# Formation energy, mean nearest-neighbour distance and band gap in crystals of space group R-3

The table lists the formation energy, mean nearest-neighbour distance and band gap of 16 crystals of space group R-3. All values were calculated with r2SCAN in VASP.

| crystal | formation energy (eV/atom) | mean nearest-neighbour distance (Å) | band gap (eV) |
|---|---|---|---|
| MgTiO3 | -3.294 | 1.9057 | 4.03 |
| Al6WO12 | -3.015 | 1.8678 | 3.50 |
| Ba2TaBiO6 | -2.809 | 2.1788 | 2.90 |
| SrSnB2O6 | -2.654 | 1.5624 | 4.61 |
| Ta3RuO8 | -2.433 | 2.0221 | 0.00 |
| CdSiO3 | -2.235 | 1.8676 | 3.03 |
| TaPb2BiO6 | -1.927 | 2.1501 | 2.25 |
| W3SeO12 | -1.771 | 1.8469 | 2.27 |
| ZnSnO3 | -1.750 | 2.0347 | 2.16 |
| VAuO3 | -1.567 | 1.8804 | 0.69 |
| ZrV6N7 | -1.277 | 1.9461 | 0.00 |
| LiAsCl6 | -0.878 | 2.3124 | 1.57 |
| La3Rh2 | -0.702 | 2.9263 | 0.00 |
| MgNi4S6 | -0.530 | 2.3169 | 0.00 |
| Pd3PtAs8 | -0.424 | 2.4514 | 0.00 |
| CuAg3Au2Sn6 | -0.011 | 2.7379 | 0.00 |

The formation energy is highest for CuAg3Au2Sn6, -0.011 eV/atom, and lowest for MgTiO3, -3.294 eV/atom. In most cases a larger band gap goes with a lower formation energy. This is a tendency, not a law.

An exception: LiAsCl6 has a larger band gap than Ta3RuO8 (1.57 eV against 0.00 eV). Its formation energy is higher all the same (-0.878 eV/atom against -2.433 eV/atom). The mean formation energy is -2.345 eV/atom for the 10 crystals that contain oxygen, and -0.637 eV/atom for the rest. A calculated result says nothing about synthesis. Some of these crystals are known only on paper.